The table lists the band gap, mean nearest-neighbour distance and surface energy of 11 films that contain aluminium, calculated with PBEsol in VASP.

| crystal | crystal structure | film | band gap (eV) | mean nearest-neighbour distance (Å) | surface energy (J/m²) |
|---|---|---|---|---|---|
| AlInBSb3(010) | Cm | 4.2 Å | 1.10 | 2.3844 | 0.474 |
| AlGa3Sb4(010) | Cm | 10.8 Å | 0.44 | 2.6398 | 0.579 |
| GaAlSb2(11-20) | R3m | 8.7 Å | 0.58 | 2.6478 | 0.585 |
| AlGaAsP(010) | Pmc2_1 | 13.6 Å | 0.95 | 2.3764 | 0.619 |
| Al2InAsP2(100) | Imm2 | 4.0 Å | 1.93 | 2.3565 | 0.668 |
| Al5InAs6(010) | Cm | 6.1 Å | 0.27 | 2.4650 | 0.838 |
| Zn2Al3(001) | Immm | 7.1 Å | 0.00 | 2.7358 | 1.065 |
| Al4Cu(010) | Immm | 7.7 Å | 0.00 | 2.6520 | 1.166 |
| Al2Au(111) | antifluorite | 6.9 Å | 0.00 | 2.5729 | 1.193 |
| MnAl2Co(110) | P4/mmm | 5.9 Å | 0.00 | 2.4379 | 2.329 |
| GaAlN2(11-20) | R-3m | 4.4 Å | 0.00 | 2.0135 | 2.879 |

The mean band gap is 1.10 eV among the 3 crystals that contain indium, compared with 0.25 eV among the others. In most cases, a crystal with a larger band gap shows a lower surface energy. Al2InAsP2(100) runs against this tendency: its band gap is larger than that of AlGa3Sb4(010) (1.93 eV against 0.44 eV), yet its surface energy is higher (0.668 J/m² against 0.579 J/m²).